### Computed volume per atom and formation energy of crystals of space group P4/nmm

We compute the volume per atom and formation energy of 9 crystals of space group P4/nmm with PET-MAD-S 1.6, using UPET 0.3.1, and collect the results in the table.

| crystal | volume per atom (Å³) | formation energy (eV/atom) |
|---|---|---|
| CsNaS | 29.905 | -1.3192 |
| CsKTlAgCl6 | 29.212 | -1.4572 |
| RbNaS | 27.582 | -1.3095 |
| YInPt2Sb | 22.591 | -0.7414 |
| BaAlGeF | 22.021 | -1.9150 |
| CaZnBiF | 20.994 | -1.7741 |
| YTeF | 20.770 | -2.8549 |
| SrAgSeF | 20.320 | -2.2845 |
| BaZnNF | 16.061 | -1.7502 |

Where the volume per atom is larger, the formation energy is usually higher too. One exception involves CsNaS and YInPt2Sb. The volume per atom of CsNaS is larger (29.905 Å³ against 22.591 Å³), but its formation energy is lower (-1.3192 eV/atom against -0.7414 eV/atom).